For 6 crystals of space group I-4 that contain sulfur, the elastic constant C13, band gap and elastic constant C11 were calculated in the unnamed code at the r2SCAN level and are listed below.

```
crystal	C13 (GPa)	band gap (eV)	C11 (GPa)
InPS4	20.65	2.866	38.11
BeSO4	29.56	7.887	88.54
Ga2CdS4	36.78	2.724	63.46
Li2CdSiS4	38.16	3.741	60.91
GaInAg2S4	56.26	1.167	79.52
AlGaAg2S4	60.44	2.043	91.17
```

The largest band gap in the table belongs to BeSO4 (7.887 eV), the smallest to GaInAg2S4 (1.167 eV). Where elastic constant C13 is higher, band gap is usually smaller.

One exception: BeSO4 has the higher elastic constant C13 (29.56 GPa against 20.65 GPa for InPS4), yet its band gap (7.887 eV) is larger than that of InPS4 (2.866 eV). The 3 crystals that contain gallium have a mean band gap of 1.978 eV. The others average 4.831 eV.